Computed values: net spin moment per atom, density of states near the Fermi level and mean nearest-neighbour distance of crystals that contain ruthenium

Calculations with PBE in VASP gave the net spin moment per atom, density of states near the Fermi level and mean nearest-neighbour distance of 11 crystals that contain ruthenium. These values are collected in the table.

```
crystal     structure  net moment per atom (μB)  DOS within 0.2 eV of the Fermi level (states/eV per atom)  mean nearest-neighbour distance (Å)
Ru6GePb         P-6m2                     0.384                                                        1.4                                2.725
TiAlRu           I4mm                     0.259                                                        0.9                                2.625
FeRu             R-3m                     0.976                                                        1.2                                2.605
NiCu3Ru2        P-3m1                     0.115                                                        1.1                                2.570
GaNi2Ru       Heusler                     0.295                                                        1.4                                2.536
Ru2Si        P6_3/mmc                     0.186                                                        1.3                                2.496
Ba2NbRuO6      P4/mmm                     0.130                                                        0.3                                2.180
BaSrTiRuO6       P4mm                     0.071                                                        0.4                                2.137
Ca2NbRuO6        I4/m                     0.100                                                        0.4                                2.085
PtRuO4           Cmmm                     0.087                                                        0.6                                1.977
Ta2CrRuN4        P3m1                     0.197                                                        0.4                                1.943
```

In most pairs of crystals, the one with the larger mean nearest-neighbour distance also has the larger net spin moment per atom. Check NiCu3Ru2 and Ta2CrRuN4 for yourself. NiCu3Ru2 has the larger mean nearest-neighbour distance (2.570 Å, against 1.943 Å for Ta2CrRuN4), yet its net spin moment per atom (0.115 μB) is smaller than that of Ta2CrRuN4 (0.197 μB).

Some of these crystals exist only on paper. Calculations of this kind do not show which can be made.